Table of density and volume per atom for crystals that contain lead

For 16 crystals that contain lead I calculated the density and volume per atom with PET-MAD-S 1.6, running the calculations in UPET. The results are in the table that follows. The mean atomic mass is not a result of the calculations. It follows from the formula.

```
crystal             density (g/cm³)  mean atomic mass (u)  volume per atom (Å³)
Cs2PbCl6 (Fm-3m)              3.887                    76                  32.5
PbS (P6_3/mmc)                6.120                   120                  32.5
PbS2 (I4/mcm)                 6.265                    90                  24.0
HgPbS2 (R3m)                  6.428                   118                  30.5
Ti6GaPb (P-6m2)               6.682                    71                  17.5
InPbBiTe4 (I-4m2)             6.936                   149                  35.6
Sn2Pb3Se3S2 (R-3m)            6.975                   116                  27.6
Pb5Te2Se3 (C2/m)              7.985                   153                  31.8
Pb2Sb2O7 (Fd-3m)              8.276                    70                  14.0
ZrSnPb2O6 (P4/mmm)            8.561                    72                  14.0
HfPbSO2 (P4/mmm)              8.571                    90                  17.4
HfAl2PbO6 (I-42m)             8.608                    54                  10.3
Pd2PbO3 (Cmmm)                8.806                    78                  14.7
CdPb (WC type)                9.666                   160                  27.5
Pb4As (I4/mmm)               10.141                   181                  29.6
LaPb3 (Cu3Au type)           10.421                   190                  30.3
```

I find the largest volume per atom for InPbBiTe4, 35.6 Å³, and the smallest for HfAl2PbO6, 10.3 Å³. As a tendency, the mean atomic mass and the volume per atom rise together in this table. Compare CdPb with Cs2PbCl6. Although CdPb has the higher mean atomic mass, 160 u against 76 u, its volume per atom of 27.5 Å³ is smaller than that of Cs2PbCl6, 32.5 Å³. The mean volume per atom is 14.1 Å³ for the 5 crystals that contain oxygen and 29.0 Å³ for all other crystals here.